## Formation energy, mean nearest-neighbour distance and density across crystals of three elements

Calculations with r2SCAN in GPAW supplied the formation energy, mean nearest-neighbour distance and density for the 10 crystals of three elements listed here. The mean atomic mass in the table is not a result of the calculations. It follows directly from the chemical formula.

```
crystal,structure,formation energy (eV/atom),mean atomic mass (u),mean nearest-neighbour distance (Å),density (g/cm³)
Sc3C2Cl,P-3m1,-1.26,32,2.35,3.586
NbMo2N3,P-6,-0.68,54,2.03,8.234
Ga4As3P,P-43m,-0.46,67,2.42,4.981
In4SbAs3,P-43m,-0.34,101,2.68,5.582
AlGa2Co3,I4/mmm,-0.30,57,2.46,8.259
MnPtBi,P4_2/mmc,-0.24,153,2.79,11.394
CdB2H8,P4_2nm,-0.03,13,1.29,2.291
KGaIn2,F-43m,-0.01,85,3.24,5.360
Si3Ge11Sn2,Pm,0.07,70,2.45,4.908
AlAgRe2,P4/mmm,0.55,127,2.65,14.107
```

Read row by row, the table suggests that the mean nearest-neighbour distance mostly follows the mean atomic mass upward. The trend fails for AlAgRe2 against KGaIn2: AlAgRe2 leads in mean atomic mass (127 u against 85 u), but its mean nearest-neighbour distance is smaller (2.65 Å against 3.24 Å). The largest mean nearest-neighbour distance in the table belongs to KGaIn2 (3.24 Å), the smallest to CdB2H8 (1.29 Å).